The band gap and surface energy of 6 films with (110) faces that contain hydrogen are given below. Each value is a calculated result. The calculations used PBEsol in the unnamed plane-wave code.

```
crystal         crystal structure    film  band gap (eV)  surface energy (J/m²)
Cs2PtH3F3(110)               Fmm2  12.4 Å            2.5                    0.2
LaH2(110)                fluorite   9.9 Å            0.0                    0.9
HC2N3(110)                 Cmc2_1  11.6 Å            3.0                    0.4
LiH(110)                rock salt  12.6 Å            2.7                    0.8
Li4HN(110)                 I4_1/a   3.4 Å            1.3                    0.8
LaH3(110)                   Fm-3m   7.8 Å            0.9                    0.8
```

Of all crystals here, HC2N3(110) has the largest band gap. Its value is 3.0 eV. The smallest band gap is that of LaH2(110), at 0.0 eV. The band gap mostly falls as the surface energy grows. A few crystals may break this pattern. Compare HC2N3(110) with Cs2PtH3F3(110). The surface energy is higher for HC2N3(110), at 0.4 J/m² against 0.2 J/m². The band gap of HC2N3(110), 3.0 eV, is nevertheless larger than that of Cs2PtH3F3(110), 2.5 eV.